**Table of computed band gap and volume per atom for crystals of space group P-3m1 that contain sulfur**

This table gives calculated values of the band gap and volume per atom for 11 crystals of space group P-3m1 that contain sulfur. The calculations used optB88-vdW and were carried out in CP2K 2026.2.

| crystal | band gap (eV) | volume per atom (Å³) |
|---|---|---|
| Ta4MoS8 | 0.00 | 18.21 |
| WMoS4 | 0.87 | 18.27 |
| TaMoS4 | 0.00 | 18.93 |
| MoSeS | 0.00 | 19.79 |
| La2SO2 | 2.97 | 20.05 |
| Mo2Se3S | 0.58 | 20.81 |
| ZrTiS4 | 0.28 | 21.12 |
| Ge3Se2S4 | 0.00 | 21.51 |
| NbSnS4 | 0.00 | 21.63 |
| Sn3Se2S4 | 0.50 | 24.84 |
| Hf5Se8S2 | 0.53 | 24.99 |

The values given here reveal no systematic dependence of the volume per atom on the band gap.